### Calculated volume per atom, transverse speed of sound and elastic constant C11 of crystals that contain copper

Below are the volume per atom, transverse speed of sound and elastic constant C11 of 17 crystals that contain copper, each obtained from a CHGNet 0.3.0 calculation in the chgnet package.

| crystal | structure | volume per atom (Å³) | transverse speed of sound (km/s) | C11 (GPa) |
|---|---|---|---|---|
| Mg3CuO4 | Pm-3m | 9.589 | 3.896 | 208.5 |
| Al2CuO4 | spinel | 9.679 | 3.454 | 228.9 |
| Co3CuPd4O8 | R-3m | 10.941 | 1.871 | 185.4 |
| CdCuO2 | P4/mmm | 11.773 | 2.212 | 198.2 |
| MgCuO2 | P3m1 | 11.866 | 2.081 | 147.1 |
| CaCuO2 | P4/mmm | 12.006 | 3.131 | 246.6 |
| Cu2O | Pn-3m | 13.082 | 0.525 | 147.2 |
| SrCuO2 | P4/mmm | 13.568 | 3.057 | 218.6 |
| LaHf2CuO6 | P4/mmm | 13.690 | 2.328 | 283.8 |
| CuAu | P4/mmm | 14.968 | 1.057 | 164.4 |
| FeCuSO | P3m1 | 15.195 | 1.017 | 99.3 |
| CuSnPF | P4/mmm | 18.155 | 1.649 | 71.9 |
| MnCuSb | half-Heusler | 18.627 | 1.244 | 109.0 |
| ZnCu2GeS4 | I-42m | 19.049 | 1.564 | 76.1 |
| CuCl | wurtzite | 19.702 | 1.711 | 79.6 |
| Mg2Cu | antifluorite | 20.229 | 1.956 | 64.1 |
| InCuTe2 | I-42d | 31.177 | 0.538 | 43.7 |

For LaHf2CuO6 the elastic constant C11 is 283.8 GPa, the highest elastic constant C11 listed. For InCuTe2 it is 43.7 GPa, the lowest elastic constant C11 listed. Where the volume per atom is larger, the elastic constant C11 is usually lower. LaHf2CuO6 has a larger volume per atom than Co3CuPd4O8 (13.690 Å³ against 10.941 Å³). Its elastic constant C11 is nevertheless higher: 283.8 GPa against 185.4 GPa. Of the listed crystals, 10 contain oxygen. Their mean elastic constant C11 is 196.4 GPa, against 87.0 GPa for the remainder. The volume per atom of MgCuO2 and of CaCuO2 is almost equal, 11.866 Å³ against 12.006 Å³. The elastic constant C11 is not: 147.1 GPa against 246.6 GPa.

Whether each crystal can actually be made is not settled by these calculations. Some are known only on paper.